Table of Fermi velocity, density of states near the Fermi level and Debye temperature for crystals that contain cadmium

The table below lists the Fermi velocity, density of states near the Fermi level and Debye temperature of 9 crystals that contain cadmium. All values were calculated with PBEsol in GPAW.

```
crystal,structure,mean Fermi velocity (×10⁵ m/s),DOS within 0.2 eV of the Fermi level (states/eV per atom),elastic Debye temperature (K)
ZrCd3,Cu3Au type,3.914,0.794,248.94
CdPbSe2,P4/mmm,6.722,0.166,210.89
CdSiCS,P3m1,3.159,0.424,477.40
CaCdAu2,Heusler,9.518,0.375,161.45
CdCuO2,P4/mmm,3.553,0.582,333.47
Cd3Ni,Cu3Au type,8.453,0.419,236.12
CdPtS2,P4/mmm,8.805,0.319,272.81
SrCd,CsCl type,5.816,0.686,185.14
TaCd3,Cu3Au type,5.499,0.352,277.31
```

Of all crystals in the table, CdSiCS has the highest Debye temperature, at 477.40 K. The lowest Debye temperature belongs to CaCdAu2, at 161.45 K. The Fermi velocity and the Debye temperature broadly run in opposite directions. Compare CdPtS2 with SrCd. The Fermi velocity is 8.805 ×10⁵ m/s for CdPtS2 and 5.816 ×10⁵ m/s for SrCd. The Debye temperature, however, is 272.81 K for CdPtS2 and 185.14 K for SrCd, so it is higher for CdPtS2.